The following table presents the elastic constant C11, volume per atom, c-axis lattice thermal conductivity at 300 K and longitudinal speed of sound of 6 crystals of space group P-3m1 that contain arsenic, as calculated with PET-OMAD-S using UPET.

| crystal | C11 (GPa) | volume per atom (Å³) | c-axis lattice thermal conductivity at 300 K (W/(m K)) | longitudinal speed of sound (km/s) |
|---|---|---|---|---|
| CaCd2As2 | 107 | 23.5 | 2.00 | 4.0 |
| CaZn2As2 | 129 | 20.4 | 3.10 | 4.6 |
| SrZn2As2 | 116 | 21.8 | 3.50 | 4.3 |
| BaMg2As2 | 88 | 26.5 | 4.24 | 4.6 |
| CaMg2As2 | 103 | 22.9 | 4.76 | 5.3 |
| SrMg2As2 | 96 | 24.6 | 6.35 | 4.9 |

Among the crystals in the table, CaMg2As2 has the highest longitudinal speed of sound, at 5.3 km/s, and CaCd2As2 has the lowest longitudinal speed of sound, at 4.0 km/s. A higher c-axis lattice thermal conductivity at 300 K is, for the most part, accompanied by a higher longitudinal speed of sound. A counterexample is provided by SrZn2As2 and CaZn2As2. With a c-axis lattice thermal conductivity at 300 K of 3.50 W/(m K), SrZn2As2 exceeds the 3.10 W/(m K) of CaZn2As2 in this respect, yet its longitudinal speed of sound is lower: 4.3 km/s, as opposed to 4.6 km/s for CaZn2As2. Descending one group of the periodic table in a single element gives the series CaMg2As2 5.3 km/s, SrMg2As2 4.9 km/s, BaMg2As2 4.6 km/s, along which the longitudinal speed of sound decreases throughout.